Band gaps across crystals that contain oxygen

The table below collects the band gaps for 8 crystals that contain oxygen, computed with LAK in VASP. Just so it's clear where the structures come from, they had been relaxed with PBEsol beforehand, not with the method used for these values. Mean atomic mass is different: there is no calculation behind it, just the chemical formula.

| crystal | structure | mean atomic mass (u) | band gap (eV) |
|---|---|---|---|
| HfRu2MoO8 | P2/m | 50.4 | 0.0 |
| WGeO5 | Amm2 | 48.1 | 0.0 |
| ScCuW2O8 | P2 | 50.3 | 1.0 |
| MgZn5O6 | R3 | 37.3 | 1.9 |
| SnO2 | rutile | 50.2 | 1.9 |
| SnO2 | C222_1 | 50.2 | 2.8 |
| HfTiPb2O6 | Pmm2 | 73.7 | 2.9 |
| MgSiO3 | C2/c | 20.1 | 5.7 |

Sorting these crystals by band gap tells us nothing clear about their mean atomic mass.

Calculations like these do not tell us whether every one of these crystals can actually be made, and some exist only on paper.